We look at 6 crystals that contain palladium. The table gives their mean nearest-neighbour distance, transverse speed of sound and bulk modulus. The values were calculated in the unnamed plane-wave code with rVV10.

| crystal | structure | mean nearest-neighbour distance (Å) | transverse speed of sound (km/s) | bulk modulus (GPa) |
|---|---|---|---|---|
| PdS2 | Pbca | 2.20 | 2.2 | 48 |
| PdSeS | P2_1/c | 2.32 | 1.9 | 44 |
| PdTe2 | Pa-3 | 2.80 | 1.7 | 70 |
| PdSe2 | Pa-3 | 2.53 | 1.6 | 82 |
| PdSe2 | Pbca | 2.53 | 1.5 | 82 |
| HfPdTe4 | P2/m | 2.83 | 1.3 | 37 |

- Of all the crystals, PdS2 has the highest transverse speed of sound. It is 2.2 km/s. At the other end stands HfPdTe4, with 1.3 km/s.
- There is a trend. A higher transverse speed of sound tends to go with a smaller mean nearest-neighbour distance.
- PdTe2 has a higher transverse speed of sound than PdSe2 (Pbca) (1.7 km/s against 1.5 km/s). Yet its mean nearest-neighbour distance is larger: 2.80 Å against 2.53 Å.